## Crystals that contain caesium: band gaps

The following table collects calculated band gaps for 9 crystals that contain caesium. We obtain them with PBE in Quantum ESPRESSO 7.5. We use crystal structures that PBEsol relaxed beforehand. The mean atomic mass in the table follows from the formula rather than from the calculations.

```
crystal,structure,mean atomic mass (u),band gap (eV)
Cs4Au7Sn2,R-3m,165.22,0.00
Cs4Au6S5,P31m,124.92,2.28
CsCl,rock salt,84.18,5.04
Cs4CuIrC4,P-3m1,83.54,0.89
Cs2AuF4,I4/mmm,76.97,0.00
Cs2CoAuF6,Fm-3m,63.57,0.46
CsGeCl3,R3m,62.38,1.30
CsNaOs4O12,I-4m2,61.60,0.00
Cs2LiVS4,Fddd,56.49,1.62
```

CsCl and Cs4CuIrC4 have nearly the same mean atomic mass (84.18 u and 83.54 u) but clearly different band gaps (5.04 eV and 0.89 eV). We find no clear pattern between the mean atomic mass and the band gap in these crystals. Compared with measurements, band gaps from PBE usually come out smaller.